The table lists the lattice parameter c, elastic constant C12 and density of 8 crystals with the rutile structure that contain oxygen, calculated with PET-OMAD-S in UPET.

| crystal | c (Å) | C12 (GPa) | density (g/cm³) |
|---|---|---|---|
| IrO2 | 3.154 | 276 | 11.792 |
| OsO2 | 3.183 | 280 | 11.699 |
| WO2 | 2.675 | 305 | 10.881 |
| RhO2 | 3.078 | 267 | 7.283 |
| RuO2 | 3.101 | 250 | 7.157 |
| TiO2 | 2.937 | 209 | 4.285 |
| SiO2 | 2.681 | 191 | 4.229 |
| K2O | 4.177 | 26 | 2.070 |

Of all entries, WO2 has the highest elastic constant C12, at 305 GPa. K2O has the lowest, at 26 GPa. A higher density generally goes with a higher elastic constant C12. Compare IrO2 and WO2. The density is higher for IrO2 (11.792 g/cm³) than for WO2 (10.881 g/cm³), while the elastic constant C12 is lower for IrO2 (276 GPa) than for WO2 (305 GPa).